Calculated maximum atomic spin moments for crystals of four elements

This table holds calculated maximum atomic spin moments for 10 crystals of four elements. The method is rVV10, and the program is VASP. The crystal structures were relaxed beforehand with PBE+D3(BJ), a different method from the one used here. The column with the mean atomic mass needs no calculation. The formula fixes it.

| crystal | mean atomic mass (u) | max. spin moment of an atom (μB) |
|---|---|---|
| NbReMo2S8 (P-6m2) | 61 | 0.00 |
| TiReSe2S2 (P3m1) | 76 | 0.29 |
| VWTe2S2 (P3m1) | 92 | 0.65 |
| VMoTe2S2 (P3m1) | 78 | 0.66 |
| VW2MoS8 (P-6m2) | 64 | 0.75 |
| VWSeS3 (P3m1) | 68 | 0.76 |
| VWMo2Se8 (P-6m2) | 88 | 0.81 |
| ScVTe2Se2 (P-6m2) | 85 | 1.00 |
| V2Pt3Se9S (P3m1) | 95 | 1.42 |
| LaVTe2Se2 (P-6m2) | 100 | 1.83 |

Crystals with a larger maximum atomic spin moment mostly have a higher mean atomic mass too. VWTe2S2 and VWSeS3 are one counterexample. The maximum atomic spin moment of VWSeS3 (0.76 μB) is larger than that of VWTe2S2 (0.65 μB), but the mean atomic mass of VWSeS3 (68 u) is lower than that of VWTe2S2 (92 u). The maximum atomic spin moment ranges from 0.00 μB for NbReMo2S8 up to 1.83 μB for LaVTe2Se2. Split the table: 7 crystals contain sulfur. Their mean maximum atomic spin moment is 0.65 μB, against 1.21 μB for the rest.